We list below the change in volume per atom and distance to the site's neighbours of 14 point defects in crystals that contain arsenic. None of these numbers is measured: all come from r2SCAN calculations run in VASP 6.6.1.

| crystal | crystal structure | defect | change in volume (%) | mean distance to neighbours (Å) |
|---|---|---|---|---|
| Al3In2Sb2As3 | R3m | Si-doped, cell of 30 atoms | −1.930 | 2.522 |
| In3SbAsP | Cm | 25% S | −1.088 | 2.690 |
| Al3SbAs2 | P3m1 | P-doped, cell of 24 atoms | −3.174 | 2.395 |
| BaRh2As2 | I4/mmm | Cs-doped, cell of 25 atoms | 1.858 | 3.751 |
| CdAs2 | I4_122 | 25% Se | 2.297 | 2.699 |
| In6SbAs5 | P3m1 | 5.56% Cd | −0.514 | 2.654 |
| AlIn5As2P4 | P3m1 | Si-doped, cell of 48 atoms | −0.188 | 2.563 |
| GaAlAs2 | R3m | 25% Sn | 4.700 | 2.740 |
| In6As3P2N | P3m1 | 11.1% Ge | −0.086 | 2.586 |
| In3As2P | Pmm2 | Ge-doped, cell of 24 atoms | 0.992 | 2.610 |
| SnAs | rock salt | 12.5% Sb | 2.771 | 2.960 |
| GaInAsP | Cm | 25% Pb | 5.513 | 2.746 |
| GaIn2Sb2As | Imm2 | 25% Cd | −1.294 | 2.762 |
| InAs | zinc blende | 6.25% Mn | −1.310 | 2.507 |

There is a tendency for the change in volume per atom and the distance to the site's neighbours to rise together: crystals with a larger change in volume per atom usually have a larger distance to the site's neighbours. Ge-doped In3As2P and GaIn2Sb2As with 25% Cd go against this. Although Ge-doped In3As2P has the larger change in volume per atom of the two (0.992 % and −1.294 %), its distance to the site's neighbours of 2.610 Å is smaller than the 2.762 Å of GaIn2Sb2As with 25% Cd.

Likewise, GaAlAs2 with 25% Sn has a larger change in volume per atom than Cs-doped BaRh2As2 (4.700 % and 1.858 %), while its distance to the site's neighbours is smaller: 2.740 Å for GaAlAs2 with 25% Sn and 3.751 Å for Cs-doped BaRh2As2. Of all the crystals in the table, GaInAsP with 25% Pb has the largest change in volume per atom, 5.513 %, and P-doped Al3SbAs2 the smallest, −3.174 %.